We calculate the volume per atom and density of 11 crystals that contain copper with r2SCAN+SOC, using the unnamed plane-wave code, and collect the values in the table below.

| crystal | volume per atom (Å³) | density (g/cm³) |
|---|---|---|
| ThCu2Sn2 (P4/nmm) | 20.76 | 9.54 |
| InCuSn (R-3m) | 21.34 | 7.71 |
| AlCu (P4/mmm) | 12.99 | 5.78 |
| Zn2AlCu5 (I4/mmm) | 12.25 | 8.06 |
| BaCuGe3 (I4mm) | 21.18 | 6.56 |
| Al6CuPt2 (I4/mmm) | 16.66 | 6.82 |
| Cu2AgSn3 (R-3c) | 20.13 | 8.12 |
| Cd2Cu (antifluorite) | 19.95 | 8.00 |
| BaCuSn3 (I4mm) | 26.89 | 6.88 |
| Cu2Sb (P4/nmm) | 16.16 | 8.53 |
| CuAg (Pmmn) | 14.56 | 9.78 |

In this table, the density does not follow the volume per atom in any clear way. For each crystal, the density in g/cm³ is 1.6605 times the mean atomic mass in u, divided by the volume per atom in Å³.

The mean density is 6.89 g/cm³ among the 3 crystals that contain aluminium and 8.14 g/cm³ among the others. The density is highest for CuAg, at 9.78 g/cm³, and lowest for AlCu, at 5.78 g/cm³.